Crystals of space group C2/m, calculated electronic permittivity and effective electron mass

This page collects calculated electronic permittivity and effective electron mass for 17 crystals of space group C2/m. The calculations used PBEsol in VASP.

```
crystal	electronic relative permittivity	electron mass (mₑ)
In2Ge2O7	3.9	0.23
Cd2As2O7	3.9	0.27
AlGaO3	3.6	0.32
Mg5ZnO6	3.4	0.33
Mg5ZnS6	6.1	0.38
YScInN3	9.5	0.39
YGaO3	4.3	0.40
Hf2In2O7	4.0	0.46
Li6H5F	3.7	0.50
ScAl2Ag3O6	6.1	0.51
Ca2BiSbO6	5.0	0.57
Cs2LiGaH4F2	3.2	0.58
Al2GaCu3O6	5.7	0.60
ZnPb2O3	5.8	0.72
ZrW2O8	4.0	0.79
NaLi3C2O6	2.5	0.80
Mg2CdC3N6	3.8	1.05
```

The table shows no clear link between electronic permittivity and effective electron mass. Among the entries, 3 contain indium. Their effective electron mass averages 0.36 mₑ, while the other crystals average 0.56 mₑ.